Crystals that contain zinc: effective hole mass, effective electron mass and band gap

The table lists the effective hole mass, effective electron mass and band gap of 12 crystals that contain zinc, calculated with RPBE in GPAW 26.7.0. The mean atomic mass needs no calculation, since it follows from each formula.

```
crystal	structure	mean atomic mass (u)	hole mass (mₑ)	electron mass (mₑ)	band gap (eV)
ZnTe	zinc blende	96.49	0.18	0.08	1.1
MgZn3Te4	P-43m	91.36	0.24	0.11	1.3
MgZnTe2	P-4m2	86.22	0.30	0.13	1.5
Mg3ZnTe4	P-43m	81.09	0.37	0.17	1.9
Zn3TeSeS	P3m1	72.46	0.23	0.10	0.4
CdZnS2	P-4m2	60.48	0.35	0.15	1.4
LiZnAs	half-Heusler	49.08	0.10	0.04	0.5
Li4Zn4As3P	P-43m	45.42	0.13	0.06	0.7
Li2Zn2AsP	P-4m2	41.76	0.16	0.08	0.9
Li4Zn4AsP3	P-43m	38.09	0.20	0.14	1.1
ZnBeS2	P-4m2	34.63	0.47	0.30	3.2
LiZnP	half-Heusler	34.43	0.22	0.13	1.4
```

Most crystals with a larger band gap also have a larger effective electron mass, with some exceptions. Li4Zn4As3P and Zn3TeSeS go against this. Li4Zn4As3P has the larger band gap (0.7 eV against 0.4 eV), yet its effective electron mass, 0.06 mₑ, is smaller than that of Zn3TeSeS, 0.10 mₑ. The 4 crystals that contain arsenic have a mean band gap of 0.8 eV, the others one of 1.5 eV. The largest band gap belongs to ZnBeS2 with 3.2 eV, the smallest band gap to Zn3TeSeS with 0.4 eV.